For this exercise we take 9 point defects in crystals that contain zinc and tabulate their defect formation energy and maximum shift of a host atom, values that were calculated with SevenNet-l3i5 using SevenNet.

```
crystal     crystal structure                                               defect  defect formation energy (eV)  max. shift of a host atom (Å)
CaZnF4                 I4_1/a                         Ca vacancy, cell of 23 atoms                          13.1                           0.48
MgZnO2                   Cmmm                         Zn vacancy, cell of 31 atoms                           5.7                           0.35
Zn4S3O                  P-43m                          O vacancy, cell of 31 atoms                           4.4                           0.84
ZnS                       R3m            S vacancy (site 3 of 5), cell of 29 atoms                           3.9                           0.61
ZnAlGaO4                  R3m  O vacancy (next to 1 Ga and 3 Zn), cell of 27 atoms                           3.5                           0.43
Zn3TeSeS                 P3m1  Zn vacancy (next to 3 S and 1 Se), cell of 23 atoms                           2.4                           0.15
MgZnCd2O4                P3m1           O vacancy (next to 4 Cd), cell of 31 atoms                           2.2                           0.30
ZnSnO3                    R-3                     O interstitial, cell of 41 atoms                           2.1                           0.71
MgZnCd4Se6                 Cm                    Mg interstitial, cell of 37 atoms                           0.0                           3.16
```

The maximum shift of a host atom is largest for the Mg interstitial in MgZnCd4Se6, at 3.16 Å, and smallest for the Zn vacancy in Zn3TeSeS, at 0.15 Å. The maximum shift of a host atom does not follow the defect formation energy in any obvious way here. The defect energies are for neutral defects, with atoms exchanged with the pure elements.